Listed are 8 point defects in crystals that contain oxygen with their gap between filled and empty levels, change in volume per atom, maximum atomic spin moment and distance to the site's neighbours, as calculated with PBE in GPAW 26.7.0.

| crystal | crystal structure | defect | gap between filled and empty levels (eV) | change in volume (%) | max. spin moment of an atom (μB) | mean distance to neighbours (Å) |
|---|---|---|---|---|---|---|
| SiO2 | C2 | Ag-doped, cell of 24 atoms | 0.13 | -2.1 | 0.150 | 1.979 |
| HfTi3O8 | Cmmm | V-doped, cell of 24 atoms | 0.07 | -0.6 | 0.874 | 1.958 |
| MgZnSn2O6 | R3 | Al-doped, cell of 40 atoms | 0.00 | -0.4 | 0.090 | 1.948 |
| Al3InO6 | R3 | Cd-doped, cell of 40 atoms | 0.00 | 0.3 | 0.075 | 2.257 |
| Si3GeO8 | Cmmm | 6.25% N | 0.89 | 0.7 | 0.296 | 1.847 |
| ScTaSi2O8 | I-4m2 | 25% Al | 0.00 | 1.9 | 0.098 | 1.759 |
| Si2N2O | Cmc2_1 | 8.33% Bi | 0.30 | 4.6 | 0.177 | 2.164 |
| Sc3PO7 | R3m | 14.3% F | 0.14 | 5.3 | 0.202 | 1.727 |

Of the crystals listed, 4 contain silicon. Their mean gap between filled and empty levels is 0.33 eV, compared with 0.05 eV for the others. The maximum atomic spin moment and the gap between filled and empty levels largely follow each other: a larger maximum atomic spin moment usually comes with a larger gap between filled and empty levels. V-doped HfTi3O8 departs from this. Its maximum atomic spin moment is larger than that of Si2N2O with 8.33% Bi (0.874 μB against 0.177 μB), yet its gap between filled and empty levels is smaller (0.07 eV against 0.30 eV).